## Computed band gaps for crystals that contain caesium

The band gaps of 11 crystals that contain caesium were calculated with HSE06 in VASP 6.6.1, and the results are collected in the following table. All values refer to crystal structures that had been relaxed with r2SCAN in an earlier step. Unlike the other columns, the mean atomic mass is determined by the formula alone and was not calculated.

| crystal | structure | band gap (eV) | mean atomic mass (u) |
|---|---|---|---|
| CsAsH2O4 | P2_1/m | 6.05 | 34.23 |
| CsLaTi2O6 | P4/mmm | 3.00 | 46.35 |
| Cs2LiYCl6 | Fm-3m | 6.38 | 57.44 |
| Cs2TiCl6 | Fm-3m | 3.61 | 58.49 |
| Cs2InAgCl6 | Fm-3m | 2.44 | 70.12 |
| CsF | rock salt | 7.26 | 75.95 |
| CsCdBr3 | cubic perovskite | 1.91 | 97.01 |
| CsIrS2 | R-3m | 0.00 | 97.31 |
| Cs3KTi2Ag4Te8 | Amm2 | 1.58 | 110.32 |
| Cs2Pb2IBr5 | I4/mmm | 2.16 | 120.66 |
| Cs5Sr2Bi3 | I4/mmm | 0.38 | 146.67 |

A larger band gap is, for most entries, accompanied by a lower mean atomic mass. This does not apply to every pair. CsF has a larger band gap than CsLaTi2O6 (7.26 eV and 3.00 eV) and nevertheless a higher mean atomic mass (75.95 u and 46.35 u). The largest band gap in the table belongs to CsF (7.26 eV), the smallest band gap to CsIrS2 (0.00 eV).